Calculated volume per atom, density and shear modulus of crystals that contain chlorine

Using UPET 0.3.1 at the PET-OMAD-S+D3(BJ) level, we calculated the volume per atom, density and shear modulus of 9 crystals that contain chlorine. The results are tabulated below. The mean atomic mass column is taken from the formula rather than from the calculations.

```
crystal       structure  mean atomic mass (u)  volume per atom (Å³)  density (g/cm³)  shear modulus (GPa)
HfSnCl8              P2                    58                25.410            3.795                  7.9
Cs2Pb2Br3Cl3       Fmmm                   103                36.512            4.667                  8.8
Cu4Br3Cl          P-43m                    66                20.191            5.442                  9.6
Mg4AsCl5          P-62m                    35                23.904            2.427                 12.0
Mg2ZnCl6           C2/m                    36                20.580            2.929                 13.9
Mg6P3Br2Cl          R32                    36                22.692            2.647                 16.7
Mg6P3BrCl2          R32                    32                22.132            2.436                 17.8
ZrTiN2Cl2          P2/m                    40                15.154            4.347                 27.3
AlClO              Pmmn                    26                14.350            3.025                 43.3
```

At 43.3 GPa, the shear modulus of AlClO is the highest in the set. At the other end, HfSnCl8 has a shear modulus of 7.9 GPa. There is a broad tendency for a larger volume per atom to go with a lower shear modulus. Mg6P3Br2Cl and Cu4Br3Cl go against this tendency. Mg6P3Br2Cl has the larger volume per atom (22.692 Å³ against 20.191 Å³), yet its shear modulus is higher (16.7 GPa against 9.6 GPa). These results say nothing about whether every crystal listed can actually be made. Some are known only as calculated structures.